Density, formation energy and volume per atom of crystals of three elements

For 10 crystals of three elements I calculated the density, formation energy and volume per atom with PET-MAD-S 1.6, using UPET. The results are in the table below.

```
crystal	density (g/cm³)	formation energy (eV/atom)	volume per atom (Å³)
Sc2Ge2Te5 (Cm)	5.48	-0.784	29.410
In4As3P (P-4m2)	5.35	-0.375	27.725
AlIn2As3 (Imm2)	5.04	-0.452	26.413
Na2HgSn (F-43m)	6.41	-0.262	23.664
AlGa4As5 (Imm2)	4.95	-0.477	22.832
Si14GePb (P-42m)	3.27	0.088	21.336
AlCuS2 (Pmn2_1)	3.46	-0.894	18.548
AlBi3N4 (P-43m)	8.31	0.423	17.728
Al5C3N (P6_3mc)	3.01	-0.502	11.318
TaNb4N5 (I4/m)	9.52	-1.186	10.858
```

Volume per atom ranges from 10.858 Å³ for TaNb4N5 up to 29.410 Å³ for Sc2Ge2Te5. I see no clear relation between volume per atom and formation energy in this table. Averaged over the 3 crystals that contain nitrogen, the volume per atom is 13.301 Å³, against 24.275 Å³ for the rest.